**Formation energy, mean nearest-neighbour distance and band gap of crystals of space group Cm**

The formation energy, mean nearest-neighbour distance and band gap given here for 15 crystals of space group Cm were obtained by calculation, with PBE as the method and VASP 6.6.1 as the code. While the other values are calculated, the mean atomic mass is simply obtained from the chemical formula.

```
crystal         formation energy (eV/atom)  mean atomic mass (u)  mean nearest-neighbour distance (Å)  band gap (eV)
TaNb3AsP3                          -0.9183                  78.4                                 2.55           0.00
Zr2TiTaSi8                         -0.5349                  53.0                                 2.55           0.00
Sr2Sn2As3Cl3                       -1.0435                  74.4                                 2.80           0.00
In3CuSn                             0.0805                 105.3                                 2.97           0.00
Mn2ZnCd3O6                         -1.1795                  50.7                                 2.07           0.00
Si5C7                               0.3898                  18.7                                 1.73           0.00
Al3GaIn2P3N3                       -0.4687                  42.9                                 2.09           0.83
Ge2SnS3                            -0.2831                  60.0                                 2.51           0.89
Mg3ZnCd2Se3S3                      -0.9753                  58.0                                 2.48           1.64
AlGa4P5                            -0.4632                  46.1                                 2.38           1.66
Y3AlInN5                           -1.1059                  47.9                                 2.12           1.85
Al2WSnO8                           -2.2898                  40.4                                 1.85           2.00
Mg3In2SiO8                         -2.2843                  32.8                                 1.92           2.24
NaLi3Ta2Nb2O12                     -2.5229                  39.2                                 1.91           3.55
LuScTa2O8                          -3.1906                  59.2                                 1.96           3.63
```

Looking at the mean nearest-neighbour distance column, In3CuSn stands at the top with 2.97 Å, whereas Si5C7, at 1.73 Å, has the smallest mean nearest-neighbour distance of the table. As a broad tendency, the crystals with a higher mean atomic mass are also the ones with a larger mean nearest-neighbour distance, though not in every case. The tendency does not hold for LuScTa2O8 and AlGa4P5. Here the crystal with the higher mean atomic mass is LuScTa2O8 (59.2 u against 46.1 u), but the mean nearest-neighbour distance of LuScTa2O8 (1.96 Å) is smaller than that of AlGa4P5 (2.38 Å). The comparison of Al2WSnO8 with Mg3In2SiO8 gives another exception. Although the mean atomic mass of Al2WSnO8 is higher at 40.4 u, against 32.8 u for Mg3In2SiO8, its mean nearest-neighbour distance of 1.85 Å is smaller than the 1.92 Å found for Mg3In2SiO8. For Ge2SnS3 and LuScTa2O8, the mean atomic mass is almost equal, at 60.0 u and 59.2 u, whereas the mean nearest-neighbour distance is clearly different, at 2.51 Å and 1.96 Å.